**Bulk modulus, elastic constant C13 and Young's modulus across a set of crystals that contain mercury**

In VASP, with PBEsol, the bulk modulus, elastic constant C13 and Young's modulus were calculated for 14 crystals that contain mercury, and the table reports the results.

| crystal | structure | bulk modulus (GPa) | C13 (GPa) | Young's modulus (GPa) |
|---|---|---|---|---|
| CdHg2Te2S | P3m1 | 45.26 | 31.8 | 37.3 |
| Sr2Hg | I4/mmm | 22.09 | 12.6 | 35.3 |
| Hg5Se4S | R3m | 52.81 | 37.9 | 39.8 |
| Hg4TeSe2S | P4/mmm | 65.05 | 43.7 | 55.4 |
| Li2HgSiTe4 | I-42m | 29.53 | 22.7 | 26.1 |
| GaAgHg2Se4 | I-42m | 55.60 | 49.1 | 44.5 |
| AlInHgSe4 | I-4 | 32.17 | 27.9 | 42.0 |
| Zn3HgSe4 | P3m1 | 59.86 | 39.0 | 60.9 |
| Cd2HgTe2S | P3m1 | 45.62 | 31.9 | 38.2 |
| Hg5TeSeS3 | R3m | 52.73 | 38.2 | 38.7 |
| MgHgTe2 | P3m1 | 38.74 | 26.1 | 32.8 |
| NaHgSb | P6_3/mmc | 27.53 | 8.9 | 33.8 |
| ZnHgTeS | R3m | 54.74 | 35.5 | 54.5 |
| Mg4ZnHgAs4 | P3m1 | 60.31 | 34.2 | 69.0 |

Crystals with a higher elastic constant C13 mostly have a higher bulk modulus as well. Compare Hg5TeSeS3 and Mg4ZnHgAs4. Although the elastic constant C13 of Hg5TeSeS3 is higher (38.2 GPa against 34.2 GPa), its bulk modulus (52.73 GPa) is lower than the 60.31 GPa of Mg4ZnHgAs4.